# Calculated volume per atom and elastic constant C11 for crystals that contain zirconium

The table below lists 11 crystals that contain zirconium with their volume per atom and elastic constant C11. All values were calculated with PET-OMAD-S in UPET.

\begin{tabular}{lrrr}
\hline
crystal & structure & volume per atom (Å³) & C11 (GPa) \\
\hline
Zr4Bi4C & I4/mmm & 31.47 & 81 \\
ZrCu2Sb2 & P-3m1 & 20.19 & 162 \\
Zr4AlInN2 & P-6m2 & 16.55 & 234 \\
ZrGaNi2 & Heusler & 13.73 & 188 \\
ScZr2C3 & I4/mmm & 12.63 & 359 \\
Zr3Ge3N8 & R3 & 12.42 & 224 \\
ZrGeO4 & I-4m2 & 12.41 & 300 \\
Zr5C2N3 & R-3m & 12.16 & 417 \\
Zr3CN2 & P-3m1 & 12.11 & 413 \\
ZrMoCN & P4/mmm & 11.02 & 505 \\
ZrW3N4 & Pm-3m & 10.38 & 649 \\
\hline
\end{tabular}

Zr4Bi4C has the largest volume per atom of all entries (31.47 Å³), while ZrW3N4 has the smallest (10.38 Å³). In most cases, the crystal with the larger volume per atom has the lower elastic constant C11. An exception: Zr4AlInN2 has a volume per atom of 16.55 Å³ and ZrGaNi2 one of 13.73 Å³, so the volume per atom of Zr4AlInN2 is larger. Even so, the elastic constant C11 of Zr4AlInN2 (234 GPa) is higher than that of ZrGaNi2 (188 GPa). The mean volume per atom is 12.44 Å³ for the 6 crystals that contain nitrogen and 18.09 Å³ for all others.